How crystals of space group Imm2 differ in mean nearest-neighbour distance and formation energy

None of the values below were measured. The mean nearest-neighbour distance and formation energy of these 11 crystals of space group Imm2 were calculated with r2SCAN in VASP 6.6.1.

```
crystal	mean nearest-neighbour distance (Å)	formation energy (eV/atom)
ZrHfW2Mo2	2.8328	-0.1557
AlGa6InSb6As2	2.5950	-0.2358
Zn5TeSe3S	2.4487	-0.7916
Al2SeS2	2.3003	-1.1634
TaNb3N4	2.2223	-1.3759
Ti2Ta2NbC5	2.1939	-0.8885
Hf2Ti2NbN5	2.1771	-1.8137
YAlInN3	2.1768	-0.9574
HfTiGeO6	2.0300	-2.6379
Al3PN2	1.9716	-1.1528
Mg2SiH2O5	1.4604	-2.4644
```

Where the formation energy is higher, the mean nearest-neighbour distance is mostly larger too. The tendency has exceptions, among them YAlInN3 and TaNb3N4. Although the formation energy of YAlInN3 is higher, at −0.9574 eV/atom against −1.3759 eV/atom, its mean nearest-neighbour distance is smaller: 2.1768 Å against 2.2223 Å. The comparison of Al3PN2 with Hf2Ti2NbN5 runs against the trend as well. Although Al3PN2 has the higher formation energy (−1.1528 eV/atom versus −1.8137 eV/atom), the mean nearest-neighbour distance of Al3PN2, at 1.9716 Å, is smaller than the 2.1771 Å found for Hf2Ti2NbN5. Looking at formation energy alone, ZrHfW2Mo2 leads with −0.1557 eV/atom, and HfTiGeO6 trails with −2.6379 eV/atom.